UPET calculations at the PET-MAD-S 1.6 level were carried out for 14 films that contain tellurium, and the resulting mean nearest-neighbour distance and surface energy are tabulated below.

```
crystal            crystal structure    film  mean nearest-neighbour distance (Å)  surface energy (J/m²)
CdHgTeS(11-20)                  P3m1   6.6 Å                               2.5377                   0.19
ZnHgTeSe(11-20)                 P3m1  12.9 Å                               2.5265                   0.24
MgCdTe2(11-20)                  P3m1   4.6 Å                               2.7407                   0.27
Cd3HgTe3Se(11-20)                R3m   6.8 Å                               2.7329                   0.29
Sc2GeTe3Se(010)                 Imm2   8.7 Å                               2.7022                   0.29
MgCdTeS(11-20)                  P3m1   8.6 Å                               2.5135                   0.29
MgZnTe2(11-20)                  P3m1  11.2 Å                               2.6550                   0.31
In4Te3O3(010)                     Cm   8.3 Å                               2.3024                   0.38
BaCd2TeC(11-20)                 P3m1   4.4 Å                               2.4683                   0.44
Pb2TeS(11-20)                   R-3m   6.7 Å                               2.8761                   0.53
Cd2TeSe(100)                  P4/nmm   6.3 Å                               2.7177                   0.53
Ga2TeS2(100)                  I4_1md  14.5 Å                               2.3585                   0.60
HfGeTe4(110)                  Cmc2_1  11.5 Å                               2.7274                   0.63
ReTe2(110)                      Pa-3   6.9 Å                               2.5964                   1.22
```

The largest mean nearest-neighbour distance in the table is found for Pb2TeS(11-20) (2.8761 Å), the smallest for In4Te3O3(010) (2.3024 Å). For these crystals, the mean nearest-neighbour distance cannot be judged from the surface energy, as no clear trend is seen.